# Computed distance to the site's neighbours and substitution energy of point defects in crystals that contain indium

We compute the distance to the site's neighbours and substitution energy of 13 point defects in crystals that contain indium with r2SCAN+D3(BJ), using the unnamed code, and collect the results in the table.

| crystal | crystal structure | defect | mean distance to neighbours (Å) | substitution energy (eV) |
|---|---|---|---|---|
| InB2N3 | P3m1 | Ge-doped, cell of 48 atoms | 1.989 | -1.686 |
| GaIn4SbP4 | R3m | O-doped, cell of 30 atoms | 2.237 | -0.761 |
| Nb3In | Pm-3n | Ga-doped, cell of 32 atoms | 2.870 | -0.736 |
| InSb3Te6 | R3m | Cl-doped, cell of 40 atoms | 2.967 | -0.481 |
| In2Si2O7 | C2/m | Ga-doped, cell of 44 atoms | 2.013 | -0.012 |
| In2Ag | I4/mcm | Cu-doped, cell of 24 atoms | 2.833 | 0.142 |
| GaInAs2 | P3m1 | Cd-doped, cell of 32 atoms | 2.577 | 0.800 |
| ZnIn2S4 | P6_3mc | Fe-doped, cell of 42 atoms | 2.317 | 0.978 |
| GaIn3AsP3 | Cm | Cd-doped, cell of 32 atoms | 2.539 | 1.104 |
| Ga3InSe4 | P3m1 | Sn-doped, cell of 32 atoms | 2.677 | 1.601 |
| InAs | zinc blende | Ru-doped, cell of 32 atoms | 2.373 | 2.235 |
| AlIn3N4 | Pm | Ge-doped, cell of 32 atoms | 1.919 | 3.052 |
| MgInAg2F7 | Imma | Tl-doped, cell of 44 atoms | 2.171 | 3.312 |

The substitution energy ranges from -1.686 eV for Ge-doped InB2N3 to 3.312 eV for Tl-doped MgInAg2F7. Sorting by the substitution energy leaves the distance to the site's neighbours without any clear pattern. All defects here carry no charge. Their energies assume that atoms are exchanged with the pure elements.